## Data set: maximum zone-centre phonon frequency without LO shift, density and volume per atom of crystals of three elements

Each row holds one of 17 crystals of three elements, with its maximum zone-centre phonon frequency without LO shift, density and volume per atom as calculated by PET-OMat-S in UPET.

\begin{tabular}{lrrr}
\hline
crystal & max. phonon at Γ, no LO shift (cm⁻¹) & density (g/cm³) & volume per atom (Å³) \\
\hline
CaLiSn (P-6m2) & 334.09 & 3.63 & 25.3 \\
SrZn2Si2 (P-3m1) & 269.95 & 4.10 & 22.2 \\
Ti2BC (P2\_1/m) & 744.53 & 4.64 & 10.6 \\
AlGa5N6 (Pm) & 710.20 & 5.50 & 11.6 \\
Zn2AsI (P3m1) & 169.50 & 5.60 & 24.7 \\
HfVSi (half-Heusler) & 252.80 & 7.49 & 19.0 \\
TiTaSi2 (Pmmm) & 388.55 & 7.73 & 15.3 \\
Al3Cu2Pt (Fmm2) & 369.61 & 7.76 & 14.4 \\
ZrNbNi2 (Pm) & 237.50 & 7.97 & 15.7 \\
CoPdSi (Amm2) & 425.58 & 8.20 & 13.1 \\
ZrCdBi2 (R-3m) & 169.46 & 8.99 & 28.7 \\
HfVN2 (P-3m1) & 535.98 & 10.03 & 10.7 \\
Ir2B3C (Pmn2\_1) & 1018.64 & 11.31 & 10.5 \\
CoAg2Au (Pmm2) & 185.97 & 12.01 & 16.3 \\
Ru4SiPb3 (R3) & 369.17 & 12.11 & 18.1 \\
MgZrHg6 (P-6m2) & 173.03 & 12.22 & 22.4 \\
TiRe2Mo (Heusler) & 275.47 & 14.04 & 15.3 \\
\hline
\end{tabular}

- Ir2B3C shows the smallest volume per atom (10.5 Å³), while ZrCdBi2 shows the largest (28.7 Å³).
- As a rule, though not without exceptions, the volume per atom is smaller where the maximum zone-centre phonon frequency without LO shift is higher.
- CaLiSn breaks the pattern relative to CoAg2Au. Its maximum zone-centre phonon frequency without LO shift is higher (334.09 cm⁻¹ against 185.97 cm⁻¹), while its volume per atom is larger (25.3 Å³ against 16.3 Å³).